## Crystals of two elements: phonon-limited resistivity at 300 K, elastic constant C44 and electron mean free path at 300 K

Below are 18 crystals of two elements with their phonon-limited resistivity at 300 K, elastic constant C44 and electron mean free path at 300 K, each calculated with r2SCAN using the unnamed code.

```
crystal             resistivity from phonons at 300 K (μΩ cm)  C44 (GPa)  electron mean free path at 300 K (nm)
HfB2 (P6/mmm)                                            5.00     270.05                                     46
LiAg7 (Fm-3m)                                            2.99      50.31                                     32
ScAs (rock salt)                                        17.38      49.78                                     31
NaAu2 (P6/mmm)                                           4.30      11.41                                     27
WC (WC type)                                            12.82     315.83                                     25
Nb3W5 (Im-3m)                                            3.92      87.00                                     22
LiMg (CsCl type)                                         6.33      29.87                                     17
AlPd (CsCl type)                                         7.35      91.34                                     15
LuB2 (P6/mmm)                                           10.22     185.69                                     12
LuH2 (fluorite)                                         14.02      86.87                                     10
Ti2C (Fd-3m)                                            27.62     125.53                                      9
IrSn2 (fluorite)                                        14.99      34.19                                      9
Li3Cu (Cu3Au type)                                      14.75      19.23                                      8
CuRu3 (P-6m2)                                           10.35      92.47                                      7
ScS (NiAs type)                                         27.46      88.25                                      6
ScAg (CsCl type)                                        19.20      47.70                                      5
TaAs2 (I4/mmm)                                          16.99      70.40                                      5
CuIr (WC type)                                          23.01      59.57                                      3
```

The highest elastic constant C44 belongs to WC, the lowest to NaAu2. There is no evident relation between elastic constant C44 and electron mean free path at 300 K in these data. The 3 crystals that contain lithium have a mean elastic constant C44 of 33.14 GPa, the others one of 107.74 GPa.